## Mean nearest-neighbour distance, surface energy and work function of films with (010) faces

Calculations with PBE in VASP gave the mean nearest-neighbour distance, surface energy and work function of 16 films with (010) faces, which are collected in the table.

```
crystal        crystal structure    film  mean nearest-neighbour distance (Å)  surface energy (J/m²)  work function (eV)
Ag2PdO2(010)                Immm   4.6 Å                                2.146                    0.7                 5.0
FeCo2Pt3(010)               C2/m   7.6 Å                                2.562                    2.1                 5.0
WP2(010)                  Cmc2_1  11.2 Å                                2.288                    1.4                 4.9
CoCuSi2(010)              Pmn2_1   5.2 Å                                2.321                    1.7                 4.8
RuAs4(010)                P2_1/c   7.6 Å                                2.440                    1.1                 4.7
AlCuPt(010)                 Ima2  13.1 Å                                2.426                    1.1                 4.7
Ni2SiGe(010)              Pmn2_1  10.8 Å                                2.331                    1.6                 4.7
TaMo(010)                   Cmmm  14.0 Å                                2.748                    2.5                 4.6
TaNbN2(010)               Pmc2_1   5.7 Å                                2.005                    1.6                 4.4
In2Au3Bi(010)               C2/m   5.4 Å                                2.923                    0.3                 4.2
ScCoSi(010)                 Pnma   6.0 Å                                2.405                    2.0                 4.0
HfTiGe2(010)                Amm2   7.6 Å                                2.687                    1.6                 3.9
YNi(010)                    Pnma   8.2 Å                                2.582                    1.3                 3.4
Hf5NbC6(010)                C2/m   9.8 Å                                2.187                    3.5                 3.3
HfTi3N4(010)                C2/m   7.7 Å                                2.038                    2.7                 3.2
Ca2ZnPt(010)                Amm2   4.2 Å                                2.702                    0.6                 2.7
```

The work function does not follow the mean nearest-neighbour distance in any evident way here.